**Distance to the site's neighbours and change in volume per atom of point defects in crystals that contain germanium**

Below are GFN1-xTB values of distance to the site's neighbours and change in volume per atom for 8 point defects in crystals that contain germanium, obtained with tblite 0.8.0.

| crystal | crystal structure | defect | mean distance to neighbours (Å) | change in volume (%) |
|---|---|---|---|---|
| Si2Ge3Sn | Imm2 | C-doped, +2.4% biaxial strain in the (001) plane, cell of 30 atoms | 2.1201 | −3.37 |
| Ge7Sn | I-42m | As-doped, cell of 32 atoms | 2.5829 | −1.03 |
| Ge11Sn5 | Pmm2 | Ga-doped, cell of 32 atoms | 2.5545 | −0.52 |
| GeSn | zinc blende | 12.5% P | 2.6091 | −0.41 |
| Ge | P6_3/mmc | 3.12% Ga, −3% biaxial strain in the (0001) plane | 2.5044 | 0.58 |
| Si3Ge3Sn2 | R3m | 16.7% Ga | 2.6337 | 0.80 |
| SiGe2Sn | R3m | 14.3% Bi | 2.6799 | 1.35 |
| Si5GeSn2 | R3m | 20% Ga | 2.6652 | 1.62 |

Where the change in volume per atom is larger, the distance to the site's neighbours is usually larger too. Compared with As-doped Ge7Sn, Ge with 3.12% Ga has a larger change in volume per atom, 0.58 % against −1.03 %, but a smaller distance to the site's neighbours, 2.5044 Å against 2.5829 Å. The distance to the site's neighbours ranges from 2.1201 Å for C-doped Si2Ge3Sn to 2.6799 Å for SiGe2Sn with 14.3% Bi.